# Density of states near the Fermi level and lattice parameter a across crystals of space group P-3m1

Using ABINIT with PBEsol, we calculated the density of states near the Fermi level and lattice parameter a of 15 crystals of space group P-3m1. The table summarises these values.

```
crystal,DOS within 0.2 eV of the Fermi level (states/eV per atom),a (Å)
TiNbN2,0.38,2.94
Ti2TaC2N,0.35,3.06
Ta2VC3,0.40,3.09
HfTi2C2N,0.24,3.10
Ta2CrC3,0.40,3.12
Ta2WC3,0.37,3.12
HfNbAlC,0.31,3.17
Hf2TaC3,0.23,3.21
ZrHf2C3,0.14,3.27
Sc3Si2Cl,0.36,3.79
Sc3Ge2Cl,0.30,3.85
Cd3TeSe2,0.25,4.04
CaAl2Si2,0.15,4.13
ZnPb2Te3,0.09,4.34
SrZn2Sb2,0.04,4.47
```

Crystals with a higher density of states near the Fermi level mostly have a smaller lattice parameter a, although this is a tendency rather than a strict rule. An exception appears with Sc3Si2Cl and HfTi2C2N. The lattice parameter a of Sc3Si2Cl is larger (3.79 Å, against 3.10 Å for HfTi2C2N), even though Sc3Si2Cl has the higher density of states near the Fermi level (0.36 states/eV per atom, against 0.24 states/eV per atom). Likewise, Ta2CrC3 and Ti2TaC2N do not follow the tendency. With 0.40 states/eV per atom, the density of states near the Fermi level of Ta2CrC3 is higher than the 0.35 states/eV per atom of Ti2TaC2N, but its lattice parameter a of 3.12 Å is larger than the 3.06 Å found for Ti2TaC2N. Calculations of this kind do not tell us whether all of these crystals can actually be made. Some of them exist only on paper.